# Computed net spin moments per atom of crystals of three elements

I calculated the net spin moments per atom of 15 crystals of three elements with PBE in FLEUR MaX-R8.1. The results are in the table. These values rest on structures relaxed with PBEsol. For completeness: the mean atomic mass is derived from the formula alone.

| crystal | structure | mean atomic mass (u) | net moment per atom (μB) |
|---|---|---|---|
| Mn3Co3Sn2 | P4mm | 72.4 | 1.337 |
| Co3Ge2S2 | R-3m | 55.2 | 0.068 |
| CuSnO3 | R-3 | 46.1 | 0.000 |
| Fe3Co2Pt | P4/mmm | 80.1 | 1.982 |
| CoNiPt | I4mm | 104.2 | 0.923 |
| NiAs2O6 | P-31m | 33.8 | 0.222 |
| MnZnTe2 | R3m | 93.9 | 1.245 |
| MnGaCo2 | Heusler | 60.6 | 1.019 |
| Mn3Fe3Ge2 | P-6m2 | 59.7 | 1.242 |
| AgMo2Te4 | spinel | 115.7 | 0.666 |
| MgMn4S6 | R-3 | 39.7 | 0.036 |
| TiVO4 | P-42_1m | 27.1 | 0.167 |
| Co7Pd2Sn3 | P3m1 | 81.8 | 0.762 |
| InFeO3 | R-3c | 43.7 | 0.473 |
| InFe3C | Pm-3m | 58.9 | 0.660 |

In most cases, the crystal with the higher mean atomic mass also has the larger net spin moment per atom. Not every pair follows the tendency. AgMo2Te4 has a higher mean atomic mass than Mn3Co3Sn2 (115.7 u against 72.4 u), yet its net spin moment per atom of 0.666 μB is smaller than the 1.337 μB of Mn3Co3Sn2. The same kind of exception occurs for CuSnO3 and NiAs2O6. Although CuSnO3 has the higher mean atomic mass of the two (46.1 u against 33.8 u), its net spin moment per atom is smaller: 0.000 μB against 0.222 μB.